We calculated the mean nearest-neighbour distance, ionisation energy, layer spacing and minimum direct gap of 8 sheets that contain tungsten with PBE+D3(BJ) in the unnamed plane-wave code, and the table collects the results.

| crystal | form | mean nearest-neighbour distance (Å) | ionisation energy (eV) | layer spacing (Å) | minimum direct gap (eV) |
|---|---|---|---|---|---|
| WS2 | turned 180°, S over S | 2.4093 | 5.49 | 6.64 | 1.9 |
| WSe2 | 4 layers | 2.5348 | 4.81 | 6.42 | 1.6 |
| WMoSe4 | 2 layers | 2.5308 | 4.99 | 6.39 | 1.3 |
| WSeS | 4 layers | 2.4503 | 4.91 | 6.31 | 1.4 |
| WMoSe2S2 | 5 layers | 2.4443 | 4.98 | 6.28 | 1.2 |
| WMoS4 | 2 layers | 2.4032 | 5.36 | 6.04 | 1.7 |
| Cu2WS4 | 4 layers | 2.2606 | 5.67 | 5.08 | 1.5 |
| WMoO4 | 5 layers | 2.0298 | 6.20 | 5.00 | 1.4 |

- The ionisation energy ranges from 4.81 eV for WSe2 to 6.20 eV for WMoO4.
- Comparing any two crystals, the one with the larger mean nearest-neighbour distance usually has the lower ionisation energy.
- WS2 and WMoS4 go against this tendency: WS2 has the larger mean nearest-neighbour distance (2.4093 Å against 2.4032 Å), yet its ionisation energy, 5.49 eV, is higher than that of WMoS4, 5.36 eV.
- A mean ionisation energy of 4.92 eV holds for the 4 crystals that contain selenium, against 5.68 eV for the rest.